Using GPAW with LDA, we computed the energy above the bulk, effective hole mass and mean nearest-neighbour distance for a set of 7 sheets that contain sulfur, listed in the table that follows.

```
crystal          form  energy above the bulk (J/m²)  hole mass (mₑ)  mean nearest-neighbour distance (Å)
MoSeS    single layer                           0.2             0.7                               2.4186
WS2      single layer                           0.2             0.4                               2.3834
HfSeS    single layer                           0.2             0.2                               2.5506
GaS          3 layers                           0.1             5.1                               2.3249
Ga2SeS       2 layers                           0.1             2.8                               2.3842
SnSeS    single layer                           0.2             0.4                               2.6037
SnS2         4 layers                           0.2             1.7                               2.5539
```

The effective hole mass and the energy above the bulk pull in opposite directions. A larger effective hole mass usually means a lower energy above the bulk. The effective hole mass spans from 0.2 mₑ for HfSeS up to 5.1 mₑ for GaS.